## Formation energy, volume per atom and lattice parameter c calculated for crystals of space group P-31c that contain fluorine

For 12 crystals of space group P-31c that contain fluorine, the formation energy, volume per atom and lattice parameter c were calculated with PBE+U using VASP and are given below. The mean atomic mass is derived from the composition and does not depend on the calculations.

| crystal | mean atomic mass (u) | formation energy (eV/atom) | volume per atom (Å³) | c (Å) |
|---|---|---|---|---|
| CaNiCuF6 | 31 | −2.78 | 13.2 | 9.887 |
| LiCrAgF6 | 31 | −2.48 | 12.8 | 8.892 |
| LiFePdF6 | 31 | −2.37 | 12.1 | 9.389 |
| ZnCrCuF6 | 33 | −2.42 | 12.2 | 9.125 |
| NaVCdF6 | 33 | −2.95 | 14.0 | 9.425 |
| CaVAgF6 | 35 | −3.11 | 15.0 | 9.582 |
| SrFeCuF6 | 36 | −2.86 | 15.0 | 10.426 |
| SrVAgF6 | 40 | −3.12 | 16.5 | 10.035 |
| SrCrAgF6 | 40 | −3.05 | 16.2 | 9.968 |
| LiVPbF6 | 42 | −3.07 | 14.6 | 10.642 |
| BaVAgF6 | 46 | −3.13 | 18.0 | 10.596 |
| FeAgHgF6 | 53 | −2.00 | 14.9 | 9.690 |

In general, the lattice parameter c is larger where the volume per atom is larger. SrCrAgF6 does not follow this tendency: its volume per atom is larger than that of LiVPbF6 (16.2 Å³ compared with 14.6 Å³), yet its lattice parameter c is smaller (9.968 Å compared with 10.642 Å). Of the crystals in the table, 3 contain chromium. Their mean lattice parameter c is 9.328 Å, while the others average 9.964 Å. The series CaVAgF6 9.582 Å, SrVAgF6 10.035 Å, BaVAgF6 10.596 Å differs in one element only, taken down its group, and the lattice parameter c increases throughout. Calculations of this kind cannot tell whether each of these crystals can be prepared, and some of them exist only on paper.